Calculated density of states near the Fermi level, mean nearest-neighbour distance and maximum atomic spin moment for crystals of four elements

The table below lists the density of states near the Fermi level, mean nearest-neighbour distance and maximum atomic spin moment of 9 crystals of four elements, all calculated with r2SCAN in VASP 6.6.1.

| crystal | structure | DOS within 0.2 eV of the Fermi level (states/eV per atom) | mean nearest-neighbour distance (Å) | max. spin moment of an atom (μB) |
|---|---|---|---|---|
| Sr2FeBiO6 | Fm-3m | 0.066 | 2.169 | 4.04 |
| MnFeNi3Pd3 | P-4m2 | 0.478 | 2.566 | 4.02 |
| MnCoNi3Pd3 | P-4m2 | 0.686 | 2.561 | 4.02 |
| SrMnInO4 | I4mm | 0.199 | 2.032 | 3.57 |
| Mn2AlGaIn2 | P4mm | 0.422 | 2.683 | 3.57 |
| FeNi2Ir3Si3 | P3m1 | 0.480 | 2.330 | 2.46 |
| Ti3CrCN3 | Cm | 0.308 | 2.083 | 2.42 |
| ZrRuPb2O6 | P4/mmm | 0.233 | 2.169 | 1.55 |
| Al5CoNi3Cu | P4mm | 0.330 | 2.476 | 0.77 |

A higher density of states near the Fermi level tended to go with a larger mean nearest-neighbour distance in this set. The tendency did not hold for MnCoNi3Pd3 and Mn2AlGaIn2. Although the density of states near the Fermi level of MnCoNi3Pd3 was higher (0.686 states/eV per atom, compared with 0.422 states/eV per atom), its mean nearest-neighbour distance came out smaller (2.561 Å, compared with 2.683 Å).